**Computed values for films with (11-20) faces: band gap, electron affinity and mean nearest-neighbour distance**

The following data cover 18 films with (11-20) faces. Their band gap, electron affinity and mean nearest-neighbour distance were calculated with PBEsol, using Quantum ESPRESSO 7.5.

| crystal | crystal structure | film | band gap (eV) | electron affinity (eV) | mean nearest-neighbour distance (Å) |
|---|---|---|---|---|---|
| MgZnO2(11-20) | R-3m | 6.0 Å | 1.110 | 3.803 | 2.00 |
| YAlO3(11-20) | P3m1 | 8.3 Å | 2.791 | 1.937 | 1.88 |
| BaSrI2F2(11-20) | R-3m | 6.4 Å | 3.222 | 2.260 | 2.82 |
| CaPbS2(11-20) | R-3m | 6.1 Å | 0.336 | 3.572 | 2.79 |
| RbKCl2(11-20) | R-3m | 11.3 Å | 4.334 | 1.380 | 3.09 |
| CdS(11-20) | wurtzite | 4.1 Å | 2.331 | 3.811 | 2.45 |
| YAlN2(11-20) | P3m1 | 6.9 Å | 1.871 | 2.093 | 1.97 |
| Na3YCl6(11-20) | R-3 | 7.0 Å | 4.694 | 2.420 | 2.57 |
| TiSiGeC(11-20) | P3m1 | 5.4 Å | 0.501 | 4.193 | 2.01 |
| ZnSiN2(11-20) | P3m1 | 7.6 Å | 1.117 | 4.129 | 1.76 |
| In2AsN(11-20) | P3m1 | 3.9 Å | 1.372 | 3.769 | 2.18 |
| Al3In2B5N10(11-20) | – | 7 Å, In at the surface | 0.699 | 3.430 | 1.62 |
| Ba2CaF6(11-20) | P-3m1 | 6.3 Å | 5.438 | 0.824 | 2.42 |
| ZnGaTlO4(11-20) | R3m | 6.8 Å | 0.634 | 5.402 | 1.95 |
| InBAsN(11-20) | R3m | 3.5 Å | 1.662 | 3.509 | 1.73 |
| AlGa2N3(11-20) | P3m1 | 7.9 Å | 1.730 | 3.940 | 1.87 |
| Zn2CdSe3(11-20) | P3m1 | 8.2 Å | 1.647 | 4.060 | 2.43 |
| GaBN2(11-20) | R3m | 5.8 Å | 2.116 | 3.286 | 1.56 |

Of the crystals listed, ZnGaTlO4(11-20) has the largest electron affinity (5.402 eV) and Ba2CaF6(11-20) the smallest electron affinity (0.824 eV). Crystals with a larger electron affinity tend to have a smaller band gap. One departure from the tendency involves AlGa2N3(11-20) and Al3In2B5N10(11-20). Although AlGa2N3(11-20) has the larger electron affinity of the two, at 3.940 eV against 3.430 eV, its band gap of 1.730 eV is larger than the 0.699 eV of Al3In2B5N10(11-20). ZnSiN2(11-20) and CaPbS2(11-20) likewise break the trend. The electron affinity of ZnSiN2(11-20) is larger, at 4.129 eV compared with 3.572 eV, whereas its band gap is larger: 1.117 eV against 0.336 eV for CaPbS2(11-20).